Computed surface energy and electron affinity across films with (001) faces

Below you'll find surface energy and electron affinity of 11 films with (001) faces, as calculated with PBE in Quantum ESPRESSO.

```
crystal       crystal structure    film  surface energy (J/m²)  electron affinity (eV)
CdSnO3(001)                Pnma   8.3 Å                    1.0                   5.941
CdSb4(001)               P2_1/c  13.6 Å                    0.3                   4.619
Hg(001)                     bcc   9.4 Å                    0.1                   4.198
Nb3N5(001)                 Cmcm  10.3 Å                    1.3                   3.863
SrCuO2(001)                Cmcm   4.0 Å                    0.8                   3.781
Sc2AlN3(001)             I4/mmm  13.1 Å                    0.9                   2.924
PbS(001)              rock salt   6.0 Å                    0.1                   2.845
HfSiO4(001)              P2_1/c  10.0 Å                    0.9                   2.522
MgF2(001)                rutile   9.3 Å                    0.9                   1.937
KBr(001)              rock salt  10.1 Å                    0.1                   1.643
Ba2HfO4(001)             I4/mmm  13.6 Å                    0.5                   0.944
```

For these crystals, knowing the surface energy tells you little about the electron affinity.